## Crystals that contain zirconium: volume per atom and density

Calculated volume per atom and density are tabulated for 10 crystals that contain zirconium. Calculations were done with PET-OMat-S in UPET. The mean atomic mass is not a calculated result. It follows from the formula.

```
crystal      structure  volume per atom (Å³)  mean atomic mass (u)  density (g/cm³)
ZrAs       zinc blende                 27.86                 83.07            4.951
Zr2Cu           I4/mmm                 19.42                 82.00            7.012
ZrTaC2           P-6m2                 12.03                 74.05           10.220
ZrHfC2            Imma                 12.79                 73.43            9.532
ZrHfCo6B          P4mm                 12.03                 70.46            9.722
ZrHf2TaO8         Amm2                 11.11                 63.10            9.430
Zr2SiC            Pmmn                 16.25                 55.64            5.686
Zr2HfGeO8        P-4m2                 11.29                 46.80            6.885
ZrTi2C3         I4/mmm                 11.26                 37.17            5.479
MgZrAl2O6          R32                  9.67                 26.55            4.557
```

- A higher mean atomic mass mostly goes with a larger volume per atom here.
- Against this trend, the volume per atom of ZrTaC2 (12.03 Å³) is smaller than that of Zr2SiC (16.25 Å³), even though the mean atomic mass of ZrTaC2 (74.05 u) is higher than that of Zr2SiC (55.64 u).
- Another exception is given by ZrHf2TaO8 and Zr2HfGeO8. The mean atomic mass of ZrHf2TaO8 is higher, at 63.10 u against 46.80 u, but its volume per atom of 11.11 Å³ is smaller than that of Zr2HfGeO8, which is 11.29 Å³.
- The mean atomic mass of ZrAs (83.07 u) is close to that of Zr2Cu (82.00 u). Their volume per atom, however, is 27.86 Å³ and 19.42 Å³ respectively.